Crystals with the cubic perovskite structure: elastic constant C12, Young's modulus and density of states near the Fermi level

This data set holds 7 crystals with the cubic perovskite structure with their elastic constant C12, Young's modulus and density of states near the Fermi level, all calculated with r2SCAN using VASP 6.6.1.

| crystal | C12 (GPa) | Young's modulus (GPa) | DOS within 0.2 eV of the Fermi level (states/eV per atom) |
|---|---|---|---|
| LaNbO3 | 122.24 | 101.74 | 0.475 |
| BaRuO3 | 108.88 | 240.15 | 0.256 |
| ScInO3 | 77.61 | 124.23 | 0.408 |
| AlInO3 | 150.26 | 265.26 | 0.164 |
| KCoF3 | 86.69 | 60.48 | 0.932 |
| BaGeO3 | 115.50 | 296.51 | 0.145 |
| LaCuO3 | 119.42 | 249.16 | 0.220 |

Of all entries, KCoF3 had the highest density of states near the Fermi level, at 0.932 states/eV per atom, and BaGeO3 the lowest, at 0.145 states/eV per atom. Sorted by density of states near the Fermi level, the crystals stood in exactly the reverse order of that by Young's modulus, without exception.